We calculated the cohesive energies of 10 crystals of space group R-3m with r2SCAN, using VASP 6.6.1. The results are shown in the table below. These calculations did not relax the structures themselves. The structures had already been relaxed with HSE06. The mean atomic mass is not a result of the calculations. It follows directly from the chemical formula.

```
crystal  cohesive energy (eV/atom)  mean atomic mass (u)
AlCuS2                        4.19                 38.66
HgCN2                         3.91                 60.15
CdCN2                         4.58                 38.11
GaCuO2                        4.58                 41.32
GaAgO2                        4.24                 52.40
GaCuS2                        3.63                 49.35
MgCN2                         5.48                 16.08
AlCuO2                        5.57                 30.63
ZnCN2                         4.75                 26.35
MgGeN2                        3.74                 31.24
```

As a rule, crystals with a higher mean atomic mass have a lower cohesive energy, though the rule does not hold in every case. GaCuO2 does not follow this pattern. Its mean atomic mass of 41.32 u is higher than the 31.24 u of MgGeN2, yet its cohesive energy, 4.58 eV/atom, is higher than that of MgGeN2 (3.74 eV/atom). A second exception appears when we compare HgCN2 with GaCuS2. The mean atomic mass of HgCN2 is 60.15 u, against 49.35 u for GaCuS2, yet its cohesive energy of 3.91 eV/atom is higher than the 3.63 eV/atom of GaCuS2. Looking only at the mean atomic mass, we could hardly tell AlCuO2 (30.63 u) from MgGeN2 (31.24 u). Their cohesive energy, however, is clearly different, with 5.57 eV/atom for AlCuO2 and 3.74 eV/atom for MgGeN2. Consider the series ZnCN2 4.75 eV/atom, CdCN2 4.58 eV/atom, HgCN2 3.91 eV/atom. Only one element changes here, each time to the next one down the same group, and the cohesive energy goes down at each step. Of all the crystals in the table, AlCuO2 has the highest cohesive energy, at 5.57 eV/atom, and GaCuS2 has the lowest cohesive energy, at 3.63 eV/atom.